My calculations with MACE-MPA-0 in MACE 0.3.16 gave the bulk modulus and elastic constant C11 of the 9 crystals of space group Fm-3m shown in the table.

```
crystal,bulk modulus (GPa),C11 (GPa)
Ba2LaNbO6,122,225
Ni8CN,211,361
BaCaSn2O6,143,268
K2NbVO6,168,337
Sr2HfPbO6,144,271
Li3Zn,19,20
SrCaTi2O6,178,323
La2ScAlO6,179,327
Li6CdCl8,32,50
```

Crystals with a higher bulk modulus mostly have a higher elastic constant C11 as well, though this is a tendency and not a strict rule. For SrCaTi2O6 and K2NbVO6, the relation is reversed. The bulk modulus of SrCaTi2O6 is higher (178 GPa against 168 GPa), but its elastic constant C11 is lower (323 GPa against 337 GPa). I split the table into the 6 crystals that contain oxygen and the rest. The first group has a mean bulk modulus of 156 GPa, the second one of 87 GPa.